The table below lists the electron affinity, band gap, ionisation energy and surface energy of 7 films with (11-20) faces, all of which I calculated with r2SCAN in VASP.

\begin{tabular}{lrrrrrr}
\hline
crystal & crystal structure & film & electron affinity (eV) & band gap (eV) & ionisation energy (eV) & surface energy (J/m²) \\
\hline
K2PtC2(11-20) & P-3m1 & 10.4 Å & 1.47 & 0.8 & 2.232 & 0.4 \\
ScInN2(11-20) & R-3m & 8.2 Å & 3.73 & 0.3 & 4.025 & 2.3 \\
NaBiS2(11-20) & R-3m & 4.1 Å & 2.42 & 2.6 & 5.071 & 0.3 \\
In5Sb2P3(11-20) & R3m & 8.7 Å & 3.83 & 1.3 & 5.120 & 0.5 \\
Ga2In2AsN3(11-20) & R3m & 5.3 Å & 4.61 & 0.5 & 5.145 & 1.0 \\
Al4Sb3As(11-20) & R3m & 8.5 Å & 4.10 & 1.1 & 5.221 & 0.6 \\
CdGeO3(11-20) & R-3c & 5.3 Å & 4.69 & 1.7 & 6.414 & 0.8 \\
\hline
\end{tabular}

I found the largest band gap for NaBiS2(11-20), at 2.6 eV, while the smallest belongs to ScInN2(11-20), at 0.3 eV. In general I found that a larger band gap goes together with a lower surface energy, but not in every case. I noticed at least one case that does not fit. With 1.7 eV, the band gap of CdGeO3(11-20) is larger than the 0.8 eV of K2PtC2(11-20), but the surface energy of CdGeO3(11-20) is higher, at 0.8 J/m² against 0.4 J/m².